## Calculated band gap and mean nearest-neighbour distance of single layers that contain sulfur

r2SCAN calculations performed in the unnamed code provide the band gap and mean nearest-neighbour distance of the 14 single layers that contain sulfur collected here.

```json
[
  {"crystal": "Al3Ga5Te2Se2S4", "band gap (eV)": 2.130, "mean nearest-neighbour distance (Å)": 2.3796},
  {"crystal": "VWSeS3", "band gap (eV)": 0.000, "mean nearest-neighbour distance (Å)": 2.3897},
  {"crystal": "VWSe2S2", "band gap (eV)": 0.000, "mean nearest-neighbour distance (Å)": 2.4075},
  {"crystal": "ReWSe2S2", "band gap (eV)": 0.000, "mean nearest-neighbour distance (Å)": 2.4282},
  {"crystal": "NbWSe2S2", "band gap (eV)": 0.000, "mean nearest-neighbour distance (Å)": 2.4632},
  {"crystal": "TaWSe2S2", "band gap (eV)": 0.000, "mean nearest-neighbour distance (Å)": 2.4668},
  {"crystal": "Ta3NbS8", "band gap (eV)": 0.000, "mean nearest-neighbour distance (Å)": 2.4691},
  {"crystal": "Nb2InBiSe4S4", "band gap (eV)": 0.576, "mean nearest-neighbour distance (Å)": 2.4933},
  {"crystal": "Ba3CaBi4S8F4", "band gap (eV)": 0.795, "mean nearest-neighbour distance (Å)": 2.5410},
  {"crystal": "Ge4Te3Se4S", "band gap (eV)": 0.000, "mean nearest-neighbour distance (Å)": 2.5533},
  {"crystal": "Nb3Te2SeS3", "band gap (eV)": 0.000, "mean nearest-neighbour distance (Å)": 2.5622},
  {"crystal": "NbTeS", "band gap (eV)": 0.000, "mean nearest-neighbour distance (Å)": 2.5873},
  {"crystal": "Ga3Tl3Te3Se2S", "band gap (eV)": 0.000, "mean nearest-neighbour distance (Å)": 2.6098},
  {"crystal": "ZrSnTeSe2S", "band gap (eV)": 0.000, "mean nearest-neighbour distance (Å)": 2.6675}
]
```

No crystal in the table exceeds the mean nearest-neighbour distance of ZrSnTeSe2S (2.6675 Å), and none falls below that of Al3Ga5Te2Se2S4 (2.3796 Å). A comparison of the mean nearest-neighbour distance and band gap columns reveals no consistent trend. Although the mean nearest-neighbour distance of Al3Ga5Te2Se2S4, 2.3796 Å, is almost equal to that of VWSeS3, 2.3897 Å, their band gaps differ clearly, at 2.130 eV and 0.000 eV.